Calculated formation energy, band gap on the k-point mesh and volume per atom for crystals that contain chromium

Calculations with PBE+U in VASP give the formation energy, band gap on the k-point mesh and volume per atom of the 7 crystals that contain chromium shown in the table. Gaps under 0.1 eV are given as zero.

```
crystal      structure  formation energy (eV/atom)  gap on the k-point mesh (eV)  volume per atom (Å³)
Cr2BeO4           Pnma                      -2.595                          2.79                  9.53
Cr7CdO12          Im-3                      -2.036                          0.00                 10.45
Li2Cr3WO8       Cmc2_1                      -2.345                          2.27                 10.56
ZnCrNiO4          Imma                      -1.765                          0.00                 10.61
RbMn2Cr2O8        C2/m                      -2.041                          0.00                 11.49
Sr4TiCr2O10       Imm2                      -2.952                          0.73                 12.63
Ba3CrHgO6         C2/c                      -2.392                          0.97                 16.41
```

- The formation energy ranges from -2.952 eV/atom for Sr4TiCr2O10 to -1.765 eV/atom for ZnCrNiO4.
- In general, the larger the band gap on the k-point mesh, the lower the formation energy, although the trend is not strict.
- The trend does not hold for every pair. Li2Cr3WO8 has the larger band gap on the k-point mesh (2.27 eV against 0.73 eV), yet its formation energy is higher than that of Sr4TiCr2O10 (-2.345 eV/atom against -2.952 eV/atom).

Calculations of this kind do not show whether all of these crystals can be made. Some of them exist only on paper.